# Computed minimum direct gaps in crystals of two elements

For 9 crystals of two elements, the minimum direct gaps were calculated with PBEsol, using GPAW 26.7.0 with local orbitals. The values are collected below. These values rest on structures relaxed earlier with HSE06. Unlike the other columns, the mean atomic mass comes from the formula, not from the calculations.

| crystal | structure | mean atomic mass (u) | minimum direct gap (eV) |
|---|---|---|---|
| FeSi | P2_13 | 41.97 | 0.17 |
| ZnS | P6_3mc | 48.72 | 1.96 |
| TiO2 | I4_1/amd | 26.62 | 2.31 |
| MgSe | zinc blende | 51.64 | 2.41 |
| TlCl | rock salt | 119.91 | 2.42 |
| Mg2C3 | Pnnm | 16.93 | 2.67 |
| TeO2 | P4_12_12 | 53.20 | 2.90 |
| Ta2O5 | C2/m | 63.13 | 3.15 |
| SiN2 | Pa-3 | 18.70 | 5.84 |

- The minimum direct gap is largest for SiN2 (5.84 eV) and smallest for FeSi (0.17 eV).
- There is no clear connection here between the minimum direct gap and the mean atomic mass.
- A similar minimum direct gap does not mean a similar mean atomic mass: MgSe and TlCl have minimum direct gaps of 2.41 eV and 2.42 eV but mean atomic masses of 51.64 u and 119.91 u.